Calculated substitution energy, gap between filled and empty levels and maximum atomic spin moment of iron-doped crystals

In the table, calculated values of the substitution energy, gap between filled and empty levels and maximum atomic spin moment are given for 13 iron-doped crystals. The calculations were performed with VASP at the r2SCAN level.

```
crystal       crystal structure                      defect  substitution energy (eV)  gap between filled and empty levels (eV)  max. spin moment of an atom (μB)
ZnAg2I4                  Pmn2_1  Fe-doped, cell of 28 atoms                       1.1                                      0.87                              3.46
AgGaS2                    I-42d  Fe-doped, cell of 32 atoms                       1.0                                      0.76                              3.67
NiF2                     rutile  Fe-doped, cell of 24 atoms                      −0.3                                      0.55                              3.69
SnS2                   I4_1/amd  Fe-doped, cell of 24 atoms                       0.9                                      0.54                              2.14
GaInP2                       Cm  Fe-doped, cell of 32 atoms                       1.5                                      0.48                              3.58
NaBeAs                 P6_3/mmc  Fe-doped, cell of 24 atoms                       1.5                                      0.46                              3.24
Li4Co3OF8                    Cm  Fe-doped, cell of 48 atoms                      −0.3                                      0.44                              3.79
GaAs                zinc blende  Fe-doped, cell of 32 atoms                       1.6                                      0.38                              3.58
AlGaIn2As2P2               Fmm2  Fe-doped, cell of 32 atoms                       1.9                                      0.27                              3.59
In2AsP                     P3m1  Fe-doped, cell of 36 atoms                       1.5                                      0.22                              3.61
BaNiO2                     Cmcm  Fe-doped, cell of 32 atoms                       0.0                                      0.00                              2.49
Ba2HfTiO6                 Fm-3m  Fe-doped, cell of 40 atoms                       8.2                                      0.00                              3.58
NiMoO4                     P2/c  Fe-doped, cell of 24 atoms                      −0.5                                      0.00                              3.79
```

Within this table, the substitution energy shows no recognisable trend with the gap between filled and empty levels. The 4 crystals that contain oxygen have a mean gap between filled and empty levels of 0.11 eV, while the mean for the others is 0.50 eV.

The defects are treated as neutral, and their energies refer to atoms exchanged with the pure elements.